**The maximum atomic spin moment and density of states near the Fermi level of crystals of space group Amm2**

For 11 crystals of space group Amm2, the maximum atomic spin moment and density of states near the Fermi level were calculated with PBEsol in GPAW. The values are collected in the following table. The column with the mean atomic mass is derived from the formula and not from any calculation.

| crystal | mean atomic mass (u) | max. spin moment of an atom (μB) | DOS within 0.2 eV of the Fermi level (states/eV per atom) |
|---|---|---|---|
| VPb2SbO6 | 68.3 | 1.34 | 0.300 |
| Co3Rh3W2 | 106.7 | 0.60 | 0.660 |
| Co5RhW2 | 95.7 | 0.45 | 0.713 |
| Co5IrW2 | 106.8 | 0.51 | 0.755 |
| Co3Ni2Rh | 66.2 | 1.83 | 0.902 |
| Cr3Fe3Ge2 | 58.6 | 1.92 | 0.918 |
| Co3Au3Sn2 | 125.6 | 1.59 | 1.147 |
| Co5Ru | 66.0 | 1.71 | 1.159 |
| Mn2Fe5Co | 56.0 | 2.15 | 1.176 |
| Y2Mn2AlSb | 72.7 | 2.74 | 1.257 |
| Mn2Fe5Ni | 56.0 | 2.10 | 1.593 |

With 2.74 μB, the maximum atomic spin moment of Y2Mn2AlSb is the largest in the table. That of Co5RhW2, 0.45 μB, is the smallest. For most pairs of crystals, the one with the larger maximum atomic spin moment also has the higher density of states near the Fermi level.

The trend does not hold for VPb2SbO6 and Co5RhW2. Although the maximum atomic spin moment of VPb2SbO6 is larger, at 1.34 μB compared with 0.45 μB, its density of states near the Fermi level is lower: 0.300 states/eV per atom against 0.713 states/eV per atom. A further exception is Co3Ni2Rh against Co3Au3Sn2: its maximum atomic spin moment is larger (1.83 μB against 1.59 μB), yet its density of states near the Fermi level is lower (0.902 states/eV per atom against 1.147 states/eV per atom). Averaged over the 3 crystals that contain tungsten, the maximum atomic spin moment is 0.52 μB. For the remaining crystals the mean is 1.92 μB.